Results for crystals of space group C2/m: minimum direct gaps

The following 9 crystals of space group C2/m are shown with minimum direct gaps. The calculations used r2SCAN and were run in VASP 6.6.1. The geometries come from an earlier relaxation with LDA. The mean atomic mass is not a calculated result. It follows from the formula.

```
crystal	mean atomic mass (u)	minimum direct gap (eV)
ZrHf3O8	62.89	4.4
Y6ScGaN8	47.51	1.0
BaHfH6	40.23	0.5
YSc5N6	33.14	1.1
Y6ScInN8	50.33	1.1
AgBiO2	87.21	2.2
SnC3O8	23.56	1.1
TiO2	26.62	3.5
Y6ScAlN8	44.84	0.9
```

At 4.4 eV, the minimum direct gap of ZrHf3O8 is the largest here. The minimum direct gap of BaHfH6, 0.5 eV, is the smallest. Sorting these crystals by mean atomic mass gives no clear order in minimum direct gap.